Listed here are 9 films that contain zinc together with their band gap and electron affinity, which were obtained from WC calculations in SIESTA 5.4.2. Structural relaxation had been carried out separately with PBE, prior to the calculations reported here.

<table>
<tr><th>crystal</th><th>crystal structure</th><th>film</th><th>band gap (eV)</th><th>electron affinity (eV)</th></tr>
<tr><td>Mg3ZnO4(11-20)</td><td>P3m1</td><td>4.9 Å</td><td>2.362</td><td>2.793</td></tr>
<tr><td>ZnCdTe2(11-20)</td><td>P3m1</td><td>4.5 Å</td><td>2.656</td><td>3.038</td></tr>
<tr><td>Ba2ZnMoO6(110)</td><td>Fm-3m</td><td>11.6 Å</td><td>1.887</td><td>3.425</td></tr>
<tr><td>MgZnCdTe3(11-20)</td><td>P3m1</td><td>9.1 Å</td><td>1.918</td><td>3.614</td></tr>
<tr><td>Mg2ZnCdO4(010)</td><td>Cm</td><td>8.4 Å</td><td>1.634</td><td>3.821</td></tr>
<tr><td>ZnBi(010)</td><td>Pbca</td><td>8.1 Å</td><td>0.257</td><td>4.040</td></tr>
<tr><td>MgZn2HgO4(11-20)</td><td>P3m1</td><td>8.4 Å</td><td>0.836</td><td>4.438</td></tr>
<tr><td>ZnGeAsP(11-20)</td><td>R3m</td><td>8.0 Å</td><td>0.250</td><td>4.612</td></tr>
<tr><td>ZnSnO3(001)</td><td>C2/m</td><td>22.9 Å</td><td>1.491</td><td>6.082</td></tr>
</table>

The smallest electron affinity is found for Mg3ZnO4(11-20) (2.793 eV), the largest electron affinity for ZnSnO3(001) (6.082 eV). Crystals with a larger band gap tend to have a smaller electron affinity. This does not hold for ZnSnO3(001) compared with ZnBi(010). With a larger band gap, 1.491 eV versus 0.257 eV, ZnSnO3(001) nonetheless has a larger electron affinity, 6.082 eV versus 4.040 eV.